### Calculated bulk modulus, transverse speed of sound and static permittivity of crystals that contain silicon

This table gives calculated bulk modulus, transverse speed of sound and static permittivity for 14 crystals that contain silicon. The method is PBE, and the calculations were done in VASP.

| crystal | structure | bulk modulus (GPa) | transverse speed of sound (km/s) | static relative permittivity |
|---|---|---|---|---|
| SiO2 | C222_1 | 17.80 | 3.8 | 4.0 |
| SiO2 | P6_222 | 134.96 | 3.5 | 4.5 |
| SiO2 | P3_221 | 31.35 | 4.1 | 4.6 |
| SiS2 | I-42d | 24.68 | 2.9 | 7.4 |
| ZrSiN2O | P2_1 | 85.64 | 3.4 | 8.6 |
| Mg4SiSnO8 | F-43m | 149.76 | 4.3 | 10.0 |
| SiC | wurtzite | 213.23 | 7.6 | 10.6 |
| In2SiGeO7 | Cm | 129.95 | 3.1 | 11.0 |
| MgSiO3 | R32 | 202.73 | 5.7 | 11.1 |
| HfSiO4 | I4_1/amd | 218.05 | 3.9 | 12.5 |
| Si3N4 | Fd-3m | 293.23 | 7.9 | 12.8 |
| Mg4HfSiO8 | C2/m | 145.79 | 4.0 | 14.4 |
| LaTaSi2O8 | I-4m2 | 178.10 | 3.4 | 16.9 |
| HfSiO4 | Cmmm | 241.56 | 4.3 | 24.9 |

At one end of the static permittivity column stands HfSiO4 (Cmmm) with 24.9. At the other end stands SiO2 (C222_1) with 4.0. Crystals with a higher bulk modulus tend to have a higher static permittivity as well. Not every crystal fits. SiC has the higher bulk modulus (213.23 GPa, against 145.79 GPa for Mg4HfSiO8) but the lower static permittivity (10.6, against 14.4). The tendency also fails for HfSiO4 (I4_1/amd) and LaTaSi2O8. With 218.05 GPa against 178.10 GPa, HfSiO4 (I4_1/amd) has the higher bulk modulus, but its static permittivity is lower: 12.5 compared with 16.9 for LaTaSi2O8. The 3 crystals that contain hafnium have a mean static permittivity of 17.3. For the others, the mean is 9.2.